Results for crystals of three elements: volume per atom and maximum atomic spin moment

This table holds the calculated volume per atom and maximum atomic spin moment of 11 crystals of three elements. The calculations were done in VASP at the PBE level.

| crystal | structure | volume per atom (Å³) | max. spin moment of an atom (μB) |
|---|---|---|---|
| CaMn2O4 | Fddd | 12.15 | 3.48 |
| CrAgTe2 | R3m | 26.47 | 3.09 |
| CrReO4 | Immm | 10.53 | 2.45 |
| YMn6Al6 | Immm | 14.56 | 1.89 |
| V6Ni16Ge7 | Fm-3m | 12.39 | 1.17 |
| Cu3RhN | Pm-3m | 11.57 | 0.33 |
| V3Pd2Ir | Pmma | 14.13 | 0.10 |
| Hf6Be15Ni8 | Fm-3m | 11.32 | 0.00 |
| LuGaNi | Pnma | 17.13 | 0.00 |
| HfCo2P12 | C2/c | 15.38 | 0.00 |
| Zr10V3Si | P6_3/mmc | 20.66 | 0.00 |

- There is no clear connection between the volume per atom and the maximum atomic spin moment of these crystals.
- Compare CaMn2O4 and V6Ni16Ge7: with a volume per atom of 12.15 Å³ and 12.39 Å³, they are very close, yet the maximum atomic spin moment is 3.48 μB for one and 1.17 μB for the other.
- Looking at the volume per atom column, the values range from 10.53 Å³ for CrReO4 up to 26.47 Å³ for CrAgTe2.